These are calculated values, not measured ones: density of states near the Fermi level and mean nearest-neighbour distance for 9 crystals that contain tantalum, computed with r2SCAN+D3(BJ) using the unnamed plane-wave code.

| crystal | structure | DOS within 0.2 eV of the Fermi level (states/eV per atom) | mean nearest-neighbour distance (Å) |
|---|---|---|---|
| TaVS5 | Pmm2 | 0.210 | 2.23 |
| Ta2Al5Cu | P4/mmm | 0.480 | 2.68 |
| TaNbC2 | R-3m | 0.324 | 2.22 |
| TaSnS4 | P-6m2 | 0.470 | 2.53 |
| TaWMoS6 | Cm | 0.279 | 2.41 |
| TaMoS4 | P-6m2 | 0.388 | 2.43 |
| Ta2CuRu | Cmmm | 0.633 | 2.73 |
| Ti3TaSi4 | Pmmm | 0.529 | 2.58 |
| TaTeS | R3m | 0.851 | 2.58 |

There is a tendency for the density of states near the Fermi level to be higher where the mean nearest-neighbour distance is larger. Ta2Al5Cu has a larger mean nearest-neighbour distance than TaTeS (2.68 Å vs. 2.58 Å), yet the density of states near the Fermi level of Ta2Al5Cu is lower: 0.480 states/eV per atom vs. 0.851 states/eV per atom. Ta2CuRu has the largest mean nearest-neighbour distance in the table at 2.73 Å, and TaNbC2 the smallest mean nearest-neighbour distance at 2.22 Å.